### Results for point defects in crystals that contain chlorine: maximum atomic spin moment and gap between filled and empty levels

Here are the maximum atomic spin moment and gap between filled and empty levels I got for 10 point defects in crystals that contain chlorine. All values were calculated in Quantum ESPRESSO with HSE06. All structures had been relaxed with r2SCAN first, and the calculations here were done on those.

```json
[
  {"crystal": "BaCl2", "crystal structure": "fluorite", "defect": "12.5% K", "max. spin moment of an atom (μB)": 0.09, "gap between filled and empty levels (eV)": 0.00},
  {"crystal": "ZrBN2Cl", "crystal structure": "I-4m2", "defect": "O-doped, cell of 25 atoms", "max. spin moment of an atom (μB)": 0.16, "gap between filled and empty levels (eV)": 0.00},
  {"crystal": "Cs3P2Cl9", "crystal structure": "P-3m1", "defect": "P vacancy, cell of 27 atoms", "max. spin moment of an atom (μB)": 0.32, "gap between filled and empty levels (eV)": 0.00},
  {"crystal": "Cs2ReCl6", "crystal structure": "Fm-3m", "defect": "Re vacancy, cell of 35 atoms", "max. spin moment of an atom (μB)": 1.31, "gap between filled and empty levels (eV)": 0.05},
  {"crystal": "Rb2ZnNiCl6", "crystal structure": "P-3m1", "defect": "Cl vacancy, cell of 29 atoms", "max. spin moment of an atom (μB)": 1.61, "gap between filled and empty levels (eV)": 0.48},
  {"crystal": "KCl", "crystal structure": "rock salt", "defect": "Cl vacancy, cell of 31 atoms", "max. spin moment of an atom (μB)": 0.02, "gap between filled and empty levels (eV)": 0.73},
  {"crystal": "CsMgCl3", "crystal structure": "P6_3/mmc", "defect": "Cu interstitial, cell of 31 atoms", "max. spin moment of an atom (μB)": 0.20, "gap between filled and empty levels (eV)": 0.81},
  {"crystal": "CdCl2", "crystal structure": "–", "defect": "Cl vacancy, sheet, cell of 35 atoms", "max. spin moment of an atom (μB)": 0.06, "gap between filled and empty levels (eV)": 1.09},
  {"crystal": "KFeCl4", "crystal structure": "P2_1/c", "defect": "S-doped, cell of 24 atoms", "max. spin moment of an atom (μB)": 3.88, "gap between filled and empty levels (eV)": 2.09},
  {"crystal": "Cs3BrCl2", "crystal structure": "P-3m1", "defect": "O-doped, cell of 24 atoms", "max. spin moment of an atom (μB)": 0.97, "gap between filled and empty levels (eV)": 3.57}
]
```

Across these crystals, knowing the maximum atomic spin moment told little about the gap between filled and empty levels.